Calculated density and mean nearest-neighbour distance for crystals that contain vanadium

Below you will find 10 crystals that contain vanadium. Their density and mean nearest-neighbour distance were calculated with PET-OMat-S+D3(BJ), and UPET was the program used. The mean atomic mass in the table is not a calculated result. It follows directly from the chemical formula.

| crystal | structure | density (g/cm³) | mean nearest-neighbour distance (Å) | mean atomic mass (u) |
|---|---|---|---|---|
| Y2VGaO7 | Cm | 4.3 | 1.8630 | 37.32 |
| VGaC2 | P6_3mc | 5.0 | 1.9093 | 36.17 |
| YVO4 | I4_1/amd | 4.2 | 1.8282 | 33.97 |
| ZrTi2VO8 | Cm | 4.0 | 1.8755 | 30.49 |
| TiVO3 | R3c | 4.6 | 1.9273 | 29.36 |
| VCrO4 | Cmcm | 3.9 | 1.7781 | 27.82 |
| VPO5 | P4/n | 3.4 | 1.5600 | 23.13 |
| Na3VO4 | I-42m | 2.6 | 1.9506 | 22.99 |
| LiVPO5 | Aem2 | 3.2 | 1.6326 | 21.11 |
| Li7VO6 | R3 | 2.7 | 1.8801 | 13.97 |

- Looking down the column, VGaC2 has the highest density in the table (5.0 g/cm³), while Na3VO4 has the lowest (2.6 g/cm³).
- One trend stands out: when the mean atomic mass is higher, the density is in most cases higher too.
- Not every pair follows it. Compare YVO4 and TiVO3: the mean atomic mass of YVO4 is 33.97 u, that of TiVO3 is 29.36 u, but for the density we find 4.2 g/cm³ for YVO4 and 4.6 g/cm³ for TiVO3, so the density of YVO4 is lower.
- Compare the volumes per atom: 13.50 Å³ for YVO4 and 10.66 Å³ for TiVO3. This explains why YVO4 is the less dense crystal even though its atoms are heavier, because density is mean atomic mass divided by volume per atom.